Calculations with r2SCAN in VASP 6.6.1 give the change in volume per atom, substitution energy and distance to the site's neighbours of the 7 point defects in crystals that contain phosphorus shown in the table.

```
crystal  crystal structure                      defect  change in volume (%)  substitution energy (eV)  mean distance to neighbours (Å)
CdGeP2               I-42d  Au-doped, cell of 32 atoms                -1.061                      0.97                             2.45
NbP                 I4_1md  Ti-doped, cell of 36 atoms                -0.147                     -0.09                             2.52
Al3As2P                 Cm  Cd-doped, cell of 36 atoms                 1.150                      1.95                             2.57
ZrOsP                P-62m  Se-doped, cell of 27 atoms                 1.214                      1.89                             2.64
AlGa3P4              P-4m2  Sb-doped, cell of 32 atoms                 2.281                      1.13                             2.55
CaLiP                P-62m  In-doped, cell of 27 atoms                 2.793                      2.38                             3.11
Ir2P          antifluorite  Te-doped, cell of 24 atoms                 3.436                      3.09                             2.54
```

In general, the higher the substitution energy, the larger the change in volume per atom, although the trend is not strict. Compare Cd-doped Al3As2P and Sb-doped AlGa3P4: the substitution energy is 1.95 eV for Cd-doped Al3As2P and 1.13 eV for Sb-doped AlGa3P4, so Cd-doped Al3As2P has the higher substitution energy. Its change in volume per atom, however, is smaller: 1.150 % against 2.281 %. The highest substitution energy in the table belongs to Te-doped Ir2P, with 3.09 eV. The lowest belongs to Ti-doped NbP, with -0.09 eV. The defect energies are for neutral defects, with atoms exchanged with the pure elements.